# Density, volume per atom and density of states near the Fermi level of crystals of two elements

Tabulated are calculated density, volume per atom and density of states near the Fermi level (vdW-DF-C09, SIESTA 5.4.2) for 21 crystals of two elements. Mean atomic masses derive from the chemical formulas, not from the calculations.

| crystal | structure | density (g/cm³) | volume per atom (Å³) | mean atomic mass (u) | DOS within 0.2 eV of the Fermi level (states/eV per atom) |
|---|---|---|---|---|---|
| Ti2Ni | antifluorite | 5.35 | 15.97 | 51.5 | 1.73 |
| MgTa3 | Pm-3n | 13.11 | 17.95 | 141.8 | 1.34 |
| TaRu3 | Cu3Au type | 13.95 | 14.41 | 121.0 | 1.09 |
| MoCl | R-3m | 6.42 | 16.99 | 65.7 | 1.03 |
| PtIr7 | Cmmm | 22.38 | 14.29 | 192.6 | 0.99 |
| TaTe2 | P6_3/mmc | 9.09 | 26.56 | 145.4 | 0.94 |
| MnTe | NiAs type | 7.02 | 21.59 | 91.3 | 0.86 |
| Cu2Rh | CdI2 type | 10.33 | 12.33 | 76.7 | 0.84 |
| InPt3 | Cu3Au type | 18.05 | 16.10 | 175.0 | 0.76 |
| InSb | R-3m | 6.97 | 28.19 | 118.3 | 0.64 |
| MgRh | CsCl type | 7.10 | 14.87 | 63.6 | 0.60 |
| Hf2Cu | I4/mmm | 12.91 | 18.03 | 140.2 | 0.52 |
| LaIn3 | Cu3Au type | 7.61 | 26.36 | 120.8 | 0.48 |
| TiAl3 | I4/mmm | 3.38 | 15.80 | 32.2 | 0.44 |
| Al2Pt | P4/mmm | 7.73 | 17.83 | 83.0 | 0.42 |
| InAg | CsCl type | 9.08 | 20.37 | 111.3 | 0.39 |
| CoSb2 | Pnnm | 8.37 | 20.00 | 100.8 | 0.32 |
| ScAu4 | I4/m | 15.86 | 17.44 | 166.6 | 0.28 |
| CaSi2 | R-3m | 2.41 | 22.11 | 32.1 | 0.23 |
| Li3In2 | R-3m | 4.41 | 18.84 | 50.1 | 0.21 |
| RuSi | CsCl type | 8.59 | 12.49 | 64.6 | 0.12 |

A higher mean atomic mass tends to go with a higher density. Counter to this, the density of InSb (6.97 g/cm³) is lower than that of RuSi (8.59 g/cm³), although InSb has the higher mean atomic mass (118.3 u against 64.6 u). InSb has heavier atoms than RuSi, yet a lower density. The reason is its volume per atom of 28.19 Å³, compared with 12.49 Å³. PtIr7 has the highest density (22.38 g/cm³), CaSi2 the lowest (2.41 g/cm³).